Computed densities of states near the Fermi level for crystals that contain copper

What follows are the calculated densities of states near the Fermi level of 16 crystals that contain copper. The method was AM05, and the program was VASP 6.6.1. The geometries used here were relaxed in advance with PBEsol. The mean atomic mass comes from the formula alone, not from the calculations.

```json
[
  {"crystal": "CuAgSn3", "structure": "P3m1", "mean atomic mass (u)": 106, "DOS within 0.2 eV of the Fermi level (states/eV per atom)": 0.406},
  {"crystal": "Ba2CuWSe6", "structure": "I4/m", "mean atomic mass (u)": 100, "DOS within 0.2 eV of the Fermi level (states/eV per atom)": 0.655},
  {"crystal": "Cu3Ag3Sn2", "structure": "Pm", "mean atomic mass (u)": 94, "DOS within 0.2 eV of the Fermi level (states/eV per atom)": 0.236},
  {"crystal": "Ba2CuMoSe6", "structure": "I4/m", "mean atomic mass (u)": 91, "DOS within 0.2 eV of the Fermi level (states/eV per atom)": 0.468},
  {"crystal": "Cd2CuAuSi2", "structure": "F222", "mean atomic mass (u)": 90, "DOS within 0.2 eV of the Fermi level (states/eV per atom)": 0.350},
  {"crystal": "Ni4CuAgSb2", "structure": "Pm", "mean atomic mass (u)": 81, "DOS within 0.2 eV of the Fermi level (states/eV per atom)": 0.596},
  {"crystal": "Ni4CuAgSn2", "structure": "R-3m", "mean atomic mass (u)": 80, "DOS within 0.2 eV of the Fermi level (states/eV per atom)": 0.523},
  {"crystal": "Zn2CuAuSi2", "structure": "F222", "mean atomic mass (u)": 75, "DOS within 0.2 eV of the Fermi level (states/eV per atom)": 0.317},
  {"crystal": "CoCu", "structure": "CsCl type", "mean atomic mass (u)": 61, "DOS within 0.2 eV of the Fermi level (states/eV per atom)": 0.897},
  {"crystal": "Al4CuPt", "structure": "R-3m", "mean atomic mass (u)": 61, "DOS within 0.2 eV of the Fermi level (states/eV per atom)": 0.345},
  {"crystal": "InCuSn2O6", "structure": "Pmm2", "mean atomic mass (u)": 51, "DOS within 0.2 eV of the Fermi level (states/eV per atom)": 0.241},
  {"crystal": "K2NbCuO4", "structure": "P-6m2", "mean atomic mass (u)": 37, "DOS within 0.2 eV of the Fermi level (states/eV per atom)": 0.188},
  {"crystal": "TiCuPbH6", "structure": "F-43m", "mean atomic mass (u)": 36, "DOS within 0.2 eV of the Fermi level (states/eV per atom)": 0.440},
  {"crystal": "Ca2CuO3", "structure": "Immm", "mean atomic mass (u)": 32, "DOS within 0.2 eV of the Fermi level (states/eV per atom)": 0.116},
  {"crystal": "BaTiCuH6", "structure": "F-43m", "mean atomic mass (u)": 28, "DOS within 0.2 eV of the Fermi level (states/eV per atom)": 0.858},
  {"crystal": "SrTiCuH6", "structure": "F-43m", "mean atomic mass (u)": 23, "DOS within 0.2 eV of the Fermi level (states/eV per atom)": 0.829}
]
```

At the top of the density of states near the Fermi level scale sits CoCu, with 0.897 states/eV per atom. At the bottom sits Ca2CuO3, with 0.116 states/eV per atom. Sorting the crystals by mean atomic mass does not sort them by density of states near the Fermi level in any recognisable way. On average, the density of states near the Fermi level is 0.182 states/eV per atom for the 3 crystals that contain oxygen. For the rest, it is 0.532 states/eV per atom.